All 8 crystals that contain indium in the table were calculated in UPET 0.3.1 with PET-OMAD-S, and the elastic constant C11, elastic constant C44, volume per atom and density given are the resulting values.

```
crystal    structure  C11 (GPa)  C44 (GPa)  volume per atom (Å³)  density (g/cm³)
GaIn6Sb7         R3m       75.3       19.0                33.776             5.66
In4BiP3        I-42m       74.2       33.3                27.988             5.64
GaIn2Te3       P-3m1       70.3       20.9                27.499             6.87
In3Sb          Fm-3m       33.5       15.5                26.105             7.41
Al2InAsP2       P3m1      120.8       29.8                22.793             3.71
Lu3InC         Pm-3m      192.6       58.3                21.063            10.28
LuInPd2      Heusler      136.4       49.0                18.143            11.50
Nb8In         I4/mmm      165.2       26.4                18.014             8.79
```

The elastic constant C11 is highest for Lu3InC and lowest for In3Sb, at 192.6 GPa and 33.5 GPa respectively. Crystals with a higher elastic constant C44 mostly show a higher elastic constant C11 as well, with some exceptions. This does not hold for In4BiP3 and Nb8In. The elastic constant C44 of In4BiP3 is higher (33.3 GPa against 26.4 GPa), but its elastic constant C11 of 74.2 GPa is lower than the 165.2 GPa of Nb8In.